Below are the maximum atomic spin moment and gap between filled and empty levels of 9 point defects in crystals that contain oxygen, each obtained from a PBEsol calculation in CP2K. The structures used here were first relaxed with r2SCAN.

| crystal | crystal structure | defect | max. spin moment of an atom (μB) | gap between filled and empty levels (eV) |
|---|---|---|---|---|
| HfTiAl4O10 | Amm2 | 5% N | 0.7 | 0.1 |
| Na2PHO4 | P2_1 | N-doped, cell of 32 atoms | 0.9 | 0.7 |
| Ta2O5 | Pbam | Zr-doped, cell of 28 atoms | 0.2 | 0.0 |
| InGaZnO4 | R3m | Na-doped, cell of 49 atoms | 0.2 | 0.0 |
| Nb2O5 | Pbam | Sn-doped, cell of 28 atoms | 0.6 | 0.5 |
| SiO2 | P3_221 | 16.7% Sb | 0.5 | 0.4 |
| In6WO12 | R-3 | 8.33% N | 0.8 | 0.6 |
| ZrO2 | Pca2_1 | 12.5% Ca | 0.5 | 0.1 |
| La2TaNbO8 | P2 | La vacancy (site 2 of 2), cell of 23 atoms | 0.6 | 0.6 |

In most cases, the gap between filled and empty levels is larger where the maximum atomic spin moment is larger. Compare HfTiAl4O10 with 5% N and Sn-doped Nb2O5: maximum atomic spin moment 0.7 μB against 0.6 μB, gap between filled and empty levels 0.1 eV against 0.5 eV. Despite the larger maximum atomic spin moment, HfTiAl4O10 with 5% N has the smaller gap between filled and empty levels.